**Films with (100) faces, with calculated band gap, electron affinity, ionisation energy and surface energy relative to the bulk and H2**

The table lists band gap, electron affinity, ionisation energy and surface energy relative to the bulk and H2 for 6 films with (100) faces. All values were calculated with PBEsol in GPAW 26.7.0.

```
crystal      crystal structure              film  band gap (eV)  electron affinity (eV)  ionisation energy (eV)  surface energy against bulk and H2 (J/m²)
SiGe(100)                 Pmma   3.9 Å, H-capped            2.1                   2.888                    4.98                                       0.25
GeSiC2(100)              P-4m2   4.7 Å, H-capped            2.6                   2.317                    4.92                                      -0.20
GeSn(100)                 Pmna   6.4 Å, H-capped            0.8                   3.791                    4.63                                       0.36
Si3Sn(100)                Pmma   4.0 Å, H-capped            1.8                   3.220                    5.03                                       0.19
SiGe3(100)               P-4m2  13.9 Å, H-capped            0.8                   3.579                    4.33                                       0.32
SiGe2(100)                Imma   5.9 Å, H-capped            1.4                   3.229                    4.64                                       0.29
```

There is a tendency here. Crystals with a larger band gap usually have a smaller electron affinity.